Calculated density of states near the Fermi level and defect formation energy of point defects in crystals that contain iridium

The following values of the density of states near the Fermi level and defect formation energy refer to 7 point defects in crystals that contain iridium and were obtained from PBE calculations performed with GPAW 26.7.0.

```
crystal	crystal structure	defect	DOS within 0.4 eV of the Fermi level (states/eV per atom)	defect formation energy (eV)
Mn2FeIr	Heusler	Ir-on-Mn antisite, cell of 32 atoms	1.04	0.79
Ir3WO8	Cmmm	H interstitial, cell of 25 atoms	0.40	0.22
IrO2	P4_2/mnm	O vacancy, cell of 23 atoms	0.50	2.17
ZnIr2Si2	P-3m1	Si vacancy, cell of 29 atoms	0.36	1.90
IrTeSe	R3	Se vacancy (site 2 of 2), cell of 23 atoms	0.57	1.54
Ti6Al16Ir7	Fm-3m	Ti-on-Al antisite (13-fold site), cell of 29 atoms	0.49	-0.20
PtIrW2	Pmm2	Pt-on-W antisite (site 2 of 2), cell of 32 atoms	0.62	0.47
```

The density of states near the Fermi level ranges from 0.36 states/eV per atom for the Si vacancy in ZnIr2Si2 to 1.04 states/eV per atom for the Ir-on-Mn antisite in Mn2FeIr. For this set of crystals, knowing the density of states near the Fermi level gives little indication of the defect formation energy. All defects considered here are neutral. Their energies are given for exchange of atoms with the pure elements.